For 8 crystals of space group C2/m, I ran r2SCAN calculations in VASP and collected the formation energy and mean nearest-neighbour distance in the table below. The mean atomic mass follows from the formula alone and was not computed.

| crystal | mean atomic mass (u) | formation energy (eV/atom) | mean nearest-neighbour distance (Å) |
|---|---|---|---|
| W5Te8 | 149.2 | 0.114 | 2.682 |
| NiRuMo | 85.2 | 0.113 | 2.569 |
| Na7Ag2P3 | 39.1 | -0.266 | 2.583 |
| Sn8TeSe7 | 101.9 | -0.384 | 3.003 |
| Sc5GaN6 | 31.5 | -1.848 | 2.216 |
| Ca2YRuO6 | 36.6 | -2.744 | 2.060 |
| Hf3WO8 | 70.6 | -3.291 | 2.041 |
| LaY5Ta2O14 | 53.2 | -3.759 | 2.095 |

Hf3WO8 sits at the low end with a mean nearest-neighbour distance of 2.041 Å, and Sn8TeSe7 at the high end with 3.003 Å. There is a tendency for the formation energy to be higher where the mean nearest-neighbour distance is larger. Sn8TeSe7 has a larger mean nearest-neighbour distance than NiRuMo (3.003 Å vs. 2.569 Å), yet the formation energy of Sn8TeSe7 is lower: -0.384 eV/atom vs. 0.113 eV/atom.